## Crystals of space group P-3m1 and their calculated mean nearest-neighbour distance, elastic constant C11, elastic constant C12 and Young's modulus

Listed below are the mean nearest-neighbour distance, elastic constant C11, elastic constant C12 and Young's modulus of 21 crystals of space group P-3m1, as calculated in UPET with PET-MAD-S 1.6.

| crystal | mean nearest-neighbour distance (Å) | C11 (GPa) | C12 (GPa) | Young's modulus (GPa) |
|---|---|---|---|---|
| W2MoO9 | 1.8929 | 361.8 | 106 | 294.24 |
| Be2CdN2 | 1.9144 | 324.6 | 85 | 213.46 |
| AlGa2N3 | 2.0667 | 538.3 | 142 | 408.26 |
| TiNbN2 | 2.1524 | 524.4 | 140 | 458.28 |
| Sc2AlN3 | 2.1541 | 445.0 | 112 | 391.54 |
| Sc2GaN3 | 2.1875 | 433.3 | 136 | 309.21 |
| RbKZrF6 | 2.1928 | 56.9 | 21 | 41.06 |
| TaNbN2 | 2.2027 | 501.7 | 189 | 446.92 |
| TiNb2C3 | 2.2119 | 450.8 | 120 | 399.24 |
| Ba3ZrSn2O9 | 2.2424 | 289.0 | 85 | 251.89 |
| Al2W4CN | 2.3100 | 335.0 | 174 | 279.36 |
| Al6Cu2Ru | 2.5008 | 173.1 | 80 | 126.50 |
| AlCu2Ru | 2.5862 | 247.5 | 149 | 164.94 |
| Hf2TiSi3 | 2.5946 | 192.9 | 68 | 125.72 |
| NbMo2 | 2.7594 | 260.0 | 109 | 196.50 |
| Ge3TeS2 | 2.7791 | 108.5 | 32 | 93.98 |
| Ag3Bi2PSe6 | 2.8308 | 99.3 | 45 | 58.00 |
| InAu3Sn4 | 2.8533 | 85.3 | 56 | 31.80 |
| BaCd2Sb2 | 3.0234 | 75.4 | 22 | 50.38 |
| KTlCl2 | 3.1657 | 28.3 | 13 | 24.93 |
| Lu2ScTl9 | 3.2795 | 71.7 | 43 | 31.24 |

The mean nearest-neighbour distance and the Young's modulus tend to move in opposite directions: crystals with a larger mean nearest-neighbour distance mostly show a lower Young's modulus. NbMo2 departs from this tendency: its mean nearest-neighbour distance is larger than that of RbKZrF6 (2.7594 Å against 2.1928 Å), yet its Young's modulus is higher (196.50 GPa against 41.06 GPa). Some of the crystals considered here exist only on paper, and calculations of this kind cannot reveal which of them can be made.